## Calculated volume per atom and band gap of crystals that contain oxygen

Here are the volume per atom and band gap I calculated for 11 crystals that contain oxygen, using BLYP as implemented in Quantum ESPRESSO.

| crystal | structure | volume per atom (Å³) | band gap (eV) |
|---|---|---|---|
| ZnO | rock salt | 10.49 | 0.70 |
| YAl3O6 | R3 | 10.20 | 4.96 |
| ZnO | P4_2/mnm | 13.27 | 0.82 |
| SiO2 | P6_322 | 16.68 | 5.40 |
| YCuO2 | P6_3/mmc | 16.15 | 2.71 |
| BaSrHf2O6 | I-42m | 14.89 | 3.95 |
| Al2O3 | R-3c | 8.97 | 5.78 |
| ScGaCu2O4 | P-3m1 | 12.67 | 0.78 |
| ZnO | wurtzite | 12.67 | 0.80 |
| YNbO4 | P-4m2 | 12.15 | 1.68 |
| ScNbO4 | P2/c | 12.24 | 3.38 |

No crystal in the table has a band gap above that of Al2O3, which is 5.78 eV, or below that of ZnO (rock salt), which is 0.70 eV. The band gap and the volume per atom do not seem to be connected in any obvious way here. The 3 crystals that contain zinc have a mean band gap of 0.77 eV, while the others average 3.58 eV.